This memo covers 9 crystals that contain silver. Their density of states near the Fermi level and Fermi velocity were calculated with GPAW using WC, and the results are tabulated below. Before these calculations, each structure was relaxed with PBE. The mean atomic mass is listed for reference. It was not computed. It is fixed by the formula.

```json
[
  {"crystal": "AgAu2Sb", "structure": "P-6m2", "mean atomic mass (u)": 156, "DOS within 0.2 eV of the Fermi level (states/eV per atom)": 0.33, "mean Fermi velocity (×10⁵ m/s)": 10.68},
  {"crystal": "Ag3Au", "structure": "Cu3Au type", "mean atomic mass (u)": 130, "DOS within 0.2 eV of the Fermi level (states/eV per atom)": 0.28, "mean Fermi velocity (×10⁵ m/s)": 10.48},
  {"crystal": "CaAg", "structure": "Cmcm", "mean atomic mass (u)": 74, "DOS within 0.2 eV of the Fermi level (states/eV per atom)": 0.58, "mean Fermi velocity (×10⁵ m/s)": 5.38},
  {"crystal": "AlNiAgPt", "structure": "P4mm", "mean atomic mass (u)": 97, "DOS within 0.2 eV of the Fermi level (states/eV per atom)": 0.45, "mean Fermi velocity (×10⁵ m/s)": 5.22},
  {"crystal": "NiAgAsCl", "structure": "R3m", "mean atomic mass (u)": 69, "DOS within 0.2 eV of the Fermi level (states/eV per atom)": 0.63, "mean Fermi velocity (×10⁵ m/s)": 3.22},
  {"crystal": "AgRu", "structure": "WC type", "mean atomic mass (u)": 104, "DOS within 0.2 eV of the Fermi level (states/eV per atom)": 1.42, "mean Fermi velocity (×10⁵ m/s)": 3.17},
  {"crystal": "CoAg", "structure": "WC type", "mean atomic mass (u)": 83, "DOS within 0.2 eV of the Fermi level (states/eV per atom)": 1.09, "mean Fermi velocity (×10⁵ m/s)": 3.13},
  {"crystal": "CoAg2Pb", "structure": "Heusler", "mean atomic mass (u)": 120, "DOS within 0.2 eV of the Fermi level (states/eV per atom)": 0.93, "mean Fermi velocity (×10⁵ m/s)": 2.72},
  {"crystal": "AlCoAg2", "structure": "Heusler", "mean atomic mass (u)": 75, "DOS within 0.2 eV of the Fermi level (states/eV per atom)": 1.17, "mean Fermi velocity (×10⁵ m/s)": 2.68}
]
```

A rough rule holds in this set. A higher density of states near the Fermi level tends to come with a lower Fermi velocity. Treat it as a tendency only. Here is a case that breaks the rule. AgRu has a density of states near the Fermi level of 1.42 states/eV per atom, CoAg2Pb one of 0.93 states/eV per atom. So the density of states near the Fermi level is higher for AgRu. Its Fermi velocity is 3.17 ×10⁵ m/s, though, and that is higher than 2.72 ×10⁵ m/s for CoAg2Pb. The mean density of states near the Fermi level is 1.06 states/eV per atom for the 3 crystals that contain cobalt. It is 0.61 states/eV per atom for the others in the table.